Calculated values (PET-OMAD-S, UPET) of the transverse speed of sound and lattice parameter a are tabulated for 6 crystals of space group Pm that contain oxygen.

```
crystal     transverse speed of sound (km/s)  a (Å)
Li6CrSiO8                               3.81  4.926
Li6MoSiO8                               3.54  4.959
Li6WSiO8                                3.13  4.956
TaSbO5                                  3.13  3.870
Nb2SbAsO10                              3.11  3.874
WMoSn2O10                               1.71  5.476
```

The transverse speed of sound ranges from 1.71 km/s for WMoSn2O10 to 3.81 km/s for Li6CrSiO8. No tendency linking the transverse speed of sound to the lattice parameter a can be made out from these values. A steady fall in the transverse speed of sound is found down the group in Li6CrSiO8 3.81 km/s, Li6MoSiO8 3.54 km/s, Li6WSiO8 3.13 km/s. A mean transverse speed of sound of 3.49 km/s is found for the 3 crystals that contain silicon, against 2.65 km/s for the rest.

It is not shown by these calculations that all of the crystals can be made. Some exist only on paper.